# Table of band gap and shear modulus for crystals of space group P2

Please find below the band gap and shear modulus of 14 crystals of space group P2, which I calculated with PBEsol in the unnamed plane-wave code.

```
crystal      band gap (eV)  shear modulus (GPa)
Ta3Mo3CN5             0.00                233.4
ZrTiWSi6              0.00                133.7
HfTiWSi6              0.00                137.4
TiNbWSi6              0.00                152.0
ZrTaMoSi6             0.00                140.9
MgTiTa2O8             2.81                 80.7
ZrHfTiGeO8            2.99                 51.4
Sc2TaNbO8             3.72                 70.0
Si3SnO8               3.75                151.2
MgZrTa2O8             3.87                 69.4
MgHfTa2O8             3.98                 75.0
Zr2Si3GeO12           4.27                 25.8
HfSiO4                4.67                 19.6
SiCO4                 6.42                 75.2
```

For MgTiTa2O8 2.81 eV, MgZrTa2O8 3.87 eV, MgHfTa2O8 3.98 eV, in which one element is replaced by the next one down its group, the band gap rises each time. There is a general tendency for the band gap to be smaller where the shear modulus is higher. An exception can be seen in SiCO4, whose shear modulus (75.2 GPa) is higher than that of ZrHfTiGeO8 (51.4 GPa), while its band gap (6.42 eV) is larger than that of ZrHfTiGeO8 (2.99 eV).

The calculations do not establish that all of these crystals can be made. Some of them have so far been described only on paper.